**Crystals of space group Immm and their product of resistivity and mean free path and volume per atom**

Below, 10 crystals of space group Immm are listed together with their product of resistivity and mean free path and volume per atom. All values were obtained from calculations with PBE in VASP.

```
crystal,resistivity × mean free path (×10⁻¹⁶ Ω m²),volume per atom (Å³)
ZrTiB4,22.60,9.496
Sn3SbAs2,10.42,26.239
ZrNb2C3,9.87,11.796
MgScB4,22.13,9.874
Zr2TiC3,28.90,12.165
TaV2C3,7.57,9.844
Sc3S2N,12.94,15.696
HfVB4,9.99,8.995
ScTiB4,12.49,9.273
ZrHfB4,23.45,10.116
```

Within this set, the volume per atom gives no clear indication of the product of resistivity and mean free path. A mean product of resistivity and mean free path of 21.20 ×10⁻¹⁶ Ω m² is found for the 4 crystals that contain zirconium. The others average 12.59 ×10⁻¹⁶ Ω m². With 28.90 ×10⁻¹⁶ Ω m², the product of resistivity and mean free path of Zr2TiC3 is the largest in the table. That of TaV2C3, 7.57 ×10⁻¹⁶ Ω m², is the smallest.